Calculated Young's modulus and bulk modulus for crystals of three elements

This table covers 14 crystals of three elements. Listed are Young's modulus and bulk modulus, calculated at the EAM level with LAMMPS 22 Jul 2025.

```
crystal   structure  Young's modulus (GPa)  bulk modulus (GPa)
TaW2Mo3        Cmm2                  317.6                 267
ZrTiW12        Cmmm                  327.3                 264
FeNi2Pt3       P2/m                  151.1                 212
Au2PdPt       P-6m2                  105.1                 190
Ni2PdPt         R3m                  158.0                 187
Fe5Co4Ni     P4/mmm                  168.0                 174
Co3Cu4Pt       P3m1                  136.8                 155
CoCuPd        P-3m1                  128.9                 154
Fe2CoNi2       Imm2                  141.4                 148
AlCu2Pt       I-4m2                   99.6                 128
Ti7CoCu8       Pmm2                   84.4                 106
Ti3Al2Cu       P2/m                   87.5                 100
Al2Cu4Pt        R3m                   84.4                  98
Al3Cu2Pt       Fmm2                   50.6                  84
```

At the top of the bulk modulus range is TaW2Mo3 with 267 GPa. At the bottom is Al3Cu2Pt with 84 GPa. Bulk modulus and Young's modulus tend to rise together: where bulk modulus is higher, Young's modulus is usually higher.

An exception: Au2PdPt has a bulk modulus of 190 GPa against 148 GPa for Fe2CoNi2, so the higher value, but a Young's modulus of 105.1 GPa against 141.4 GPa, which is lower. Of the crystals, 7 contain copper. Their bulk modulus averages 118 GPa, against 206 GPa for the remainder.